## Minimum direct gaps for a set of crystals of two elements

The table lists minimum direct gaps for 10 crystals of two elements, calculated with PBE+D4 in VASP. Structures were relaxed beforehand with PBE. Unlike the other columns, the mean atomic mass is fixed by the formula alone.

| crystal | mean atomic mass (u) | minimum direct gap (eV) |
|---|---|---|
| Si3N4 (Fd-3m) | 20.04 | 3.375 |
| Si3N4 (P31c) | 20.04 | 4.717 |
| Si3N4 (P6_3/m) | 20.04 | 4.446 |
| AlP (zinc blende) | 28.98 | 3.094 |
| Si3N4 (I-43d) | 20.04 | 4.212 |
| CdS (zinc blende) | 72.23 | 1.043 |
| InP (zinc blende) | 72.90 | 0.453 |
| AgI (zinc blende) | 117.39 | 1.345 |
| BP (zinc blende) | 20.89 | 3.393 |
| AlAs (zinc blende) | 50.95 | 1.750 |

A larger minimum direct gap generally goes with a lower mean atomic mass here, though not in every case. The tendency fails for AgI compared with CdS. Its minimum direct gap is larger (1.345 eV against 1.043 eV), but its mean atomic mass is higher (117.39 u against 72.23 u).